The following table contains calculated values: the density and mean nearest-neighbour distance of 12 crystals of space group R3m that contain platinum, obtained with PBEsol in the unnamed plane-wave code.

```
crystal,density (g/cm³),mean nearest-neighbour distance (Å)
Ca2LiPt,4.37,2.74
Sr2LiPt,4.98,2.85
Sr2ZnPt,5.66,2.86
Sr2CdPt,5.76,2.98
Sr2HgPt,6.81,2.99
LaZnGaPt,9.33,2.68
Cu4Ag3Pt,11.51,2.59
Co3Ni4Pd8Pt,11.64,2.55
MnFeNiPt,11.92,2.51
Co2Ni2Pt,12.28,2.46
CoNi2Pd4Pt,12.47,2.56
CoCu2Pt2,14.79,2.57
```

As the density increases, the mean nearest-neighbour distance mostly decreases. Not every pair follows this pattern. For Sr2HgPt the density is 6.81 g/cm³ and for Ca2LiPt it is 4.37 g/cm³, so Sr2HgPt has the higher density, yet the mean nearest-neighbour distance of Sr2HgPt, 2.99 Å, is larger than the 2.74 Å of Ca2LiPt. Consider the series Sr2ZnPt 2.86 Å, Sr2CdPt 2.98 Å, Sr2HgPt 2.99 Å. Only one element differs from step to step, each time the next one down its group, and the mean nearest-neighbour distance becomes larger at each step. The largest mean nearest-neighbour distance is found for Sr2HgPt and the smallest for Co2Ni2Pt.